Calculated lattice parameter c, band gap and volume per atom of crystals of space group I-42m that contain nitrogen

We calculated the lattice parameter c, band gap and volume per atom of 8 crystals of space group I-42m that contain nitrogen. The method was r2SCAN, and the program was VASP 6.6.1. The results are in the table. A calculation of this kind says nothing on whether a crystal can be made. Some of these are known only on paper.

\begin{tabular}{lrrr}
\hline
crystal & c (Å) & band gap (eV) & volume per atom (Å³) \\
\hline
GaAl3N4 & 8.80 & 3.97 & 10.657 \\
Ga3InN4 & 9.22 & 1.36 & 12.383 \\
Al4CSN2 & 9.18 & 1.28 & 12.579 \\
Al4SeCN2 & 9.21 & 0.86 & 13.118 \\
Ga4AsPN2 & 10.03 & 0.00 & 15.979 \\
Ga4SbPN2 & 10.28 & 0.00 & 17.158 \\
In4AsPN2 & 10.95 & 0.00 & 20.786 \\
CsKY2Cd2N4 & 13.40 & 0.47 & 23.774 \\
\hline
\end{tabular}

We saw a tendency in the table. Where the volume per atom was larger, the lattice parameter c was mostly larger too. Al4CSN2 went against this. Its volume per atom was larger than that of Ga3InN4 (12.579 Å³ against 12.383 Å³). Yet its lattice parameter c was smaller: 9.18 Å against 9.22 Å. The 3 crystals that contain aluminium had a mean volume per atom of 12.118 Å³. The others averaged 18.016 Å³.